## Calculated ionisation energy, band gap and electron affinity of films with (0001) faces that contain silicon

We report the ionisation energy, band gap and electron affinity of 10 films with (0001) faces that contain silicon, calculated at the PBE level with GPAW.

\begin{tabular}{lrrrrr}
\hline
crystal & crystal structure & film & ionisation energy (eV) & band gap (eV) & electron affinity (eV) \\
\hline
Si(0001) & P6\_3/mmc & 6.4 Å, H-capped & 4.78 & 1.22 & 3.56 \\
Si15Sb2N18(0001) & – & 7 Å, Sb at the surface & 5.21 & 1.48 & 3.73 \\
SiGe(0001) & R-3m & 19.4 Å, H-capped & 4.58 & 0.80 & 3.77 \\
Si3N4(0001) & – & 7 Å, N at the surface & 5.76 & 1.87 & 3.89 \\
Si5Se2O8(0001) & – & 9 Å, Se at the surface & 6.42 & 2.38 & 4.03 \\
Si2SeO3(0001) & – & 7 Å, Se at the surface & 6.41 & 2.35 & 4.06 \\
Si5S2O8(0001) & – & 9 Å, S at the surface & 7.13 & 2.88 & 4.26 \\
Si2SO3(0001) & – & 7 Å, S at the surface & 7.13 & 2.83 & 4.30 \\
Si15P2N18(0001) & – & 7 Å, P at the surface & 5.79 & 1.46 & 4.32 \\
SiO2(0001) & P3\_221 & 7.3 Å & 8.45 & 3.48 & 4.97 \\
\hline
\end{tabular}

The highest ionisation energy in the table belongs to SiO2(0001) (8.45 eV), the lowest to SiGe(0001) (4.58 eV). Where the ionisation energy is higher, the band gap is usually larger too. Compared with Si15Sb2N18(0001), Si15P2N18(0001) has a higher ionisation energy (5.79 eV versus 5.21 eV) and yet a smaller band gap (1.46 eV versus 1.48 eV). On average, ionisation energy is 7.11 eV for the 5 crystals that contain oxygen and 5.22 eV for the rest.